This table summarizes calculated values of electron affinity and minimum direct gap for 9 sheets that contain antimony. Each value comes from PBEsol+D3(BJ), as implemented in GPAW 26.7.0. The geometries were taken from an earlier relaxation with PBE+D3(BJ).

```
crystal             form  electron affinity (eV)  minimum direct gap (eV)
SbPO4           2 layers                   2.261                     4.04
Sb2Te2O         2 layers                   3.990                     0.42
Sb2Te3          2 layers                   4.117                     0.44
Bi4Sb2Te9       2 layers                   4.246                     0.53
BiSb3Te5Se      2 layers                   4.289                     0.42
SbBr3       single layer                   4.290                     2.60
BiSb3Te6        2 layers                   4.412                     0.42
Bi3SbTe6        2 layers                   4.479                     0.49
BiSbSe3     single layer                   4.788                     1.06
```

There is no evident connection here between the minimum direct gap and the electron affinity. For the 5 entries that contain bismuth, the mean electron affinity comes to 4.443 eV. The other entries average 3.665 eV. The largest electron affinity in the table belongs to BiSbSe3 (4.788 eV), and the smallest to SbPO4 (2.261 eV).